### Crystals of three elements compared by volume per atom and transverse speed of sound

Below you will find 7 crystals of three elements, each with its volume per atom and transverse speed of sound. These numbers were calculated, not measured: the method is PET-MAD-S 1.6, and the program is UPET 0.3.1.

| crystal | structure | volume per atom (Å³) | transverse speed of sound (km/s) |
|---|---|---|---|
| TaNb3N4 | Pmm2 | 10.9 | 4.22 |
| Al3Ga4N7 | R3m | 11.0 | 4.91 |
| PdPtSi2 | Cc | 14.9 | 2.68 |
| Ga2Ag9Sn | P-3m1 | 17.7 | 1.33 |
| Ga6As5N | P31m | 20.4 | 2.94 |
| In2TeS | Cm | 29.1 | 1.72 |
| Ba7CaPb16 | Pm | 37.4 | 1.22 |

The transverse speed of sound and the volume per atom tend to move in opposite directions: where the transverse speed of sound is higher, the volume per atom is mostly smaller. Here is one case that does not fit: the transverse speed of sound is 4.91 km/s for Al3Ga4N7 and 4.22 km/s for TaNb3N4, while the volume per atom is 11.0 Å³ for Al3Ga4N7 and 10.9 Å³ for TaNb3N4, so Al3Ga4N7 has the larger volume per atom of the two. Averaged over the 3 crystals that contain nitrogen, the transverse speed of sound is 4.02 km/s. Over all the others, it is 1.74 km/s.